# Computed distance to the site's neighbours and substitution energy of bismuth-doped crystals

All 17 bismuth-doped crystals in the table were run through VASP 6.6.1 with PBE to obtain their distance to the site's neighbours and substitution energy.

| crystal | crystal structure | defect | mean distance to neighbours (Å) | substitution energy (eV) |
|---|---|---|---|---|
| Hf2TiNbN4 | P2/m | Bi-doped, cell of 32 atoms | 2.350 | 8.1 |
| Si7Sn | P-43m | Bi-doped, cell of 32 atoms | 2.734 | 1.3 |
| TiGeO4 | Pnc2 | Bi-doped, cell of 24 atoms | 2.207 | 7.4 |
| Hf3TeS5 | – | Bi-doped, sheet, cell of 36 atoms | 3.095 | 2.2 |
| GeSb4Te4 | P-3m1 | Bi-doped, cell of 36 atoms | 3.165 | -0.2 |
| NiSb2 | Pnnm | Bi-doped, cell of 24 atoms | 2.751 | 0.3 |
| VO2 | P4_2/mnm | Bi-doped, cell of 24 atoms | 2.257 | 4.6 |
| Ge3N4 | I-43d | Bi-doped, cell of 28 atoms | 2.199 | 3.8 |
| SrTiO3 | P4/mmm | Bi-doped, +1% biaxial strain in the (001) plane, cell of 30 atoms | 2.768 | 5.5 |
| SiGe | P3m1 | Bi-doped, cell of 32 atoms | 2.669 | 1.5 |
| Li2TaNbO6 | Amm2 | Bi-doped, cell of 40 atoms | 2.088 | 8.3 |
| InSbTe3 | – | Bi-doped, sheet, cell of 20 atoms | 3.188 | 1.0 |
| Si3Ge5 | P-43m | Bi-doped, cell of 32 atoms | 2.731 | 1.4 |
| CoPtO2 | R-3m | Bi-doped, cell of 28 atoms | 2.242 | 3.3 |
| Si3GeC2 | I-4m2 | Bi-doped, cell of 30 atoms | 2.459 | 3.6 |
| ZrHfTiN3 | P3m1 | Bi-doped, cell of 24 atoms | 2.415 | 7.4 |
| CaPd2Ge2 | I4/mmm | Bi-doped, −1.5% biaxial strain in the (001) plane, cell of 25 atoms | 2.771 | 0.9 |

Bi-doped InSbTe3 has the largest distance to the site's neighbours of the set, 3.188 Å, while the smallest distance to the site's neighbours is that of Bi-doped Li2TaNbO6, 2.088 Å. As a rule, though with exceptions, the distance to the site's neighbours is smaller in crystals whose substitution energy is higher. Compared with Bi-doped Ge3N4, Bi-doped Hf2TiNbN4 has a higher substitution energy, 8.1 eV against 3.8 eV, and nevertheless a larger distance to the site's neighbours, 2.350 Å against 2.199 Å. Averaged over the 3 crystals that contain tellurium, the distance to the site's neighbours is 3.149 Å. The remaining crystals average 2.474 Å.

Defect energies are for neutral defects, with atoms exchanged with the pure elements.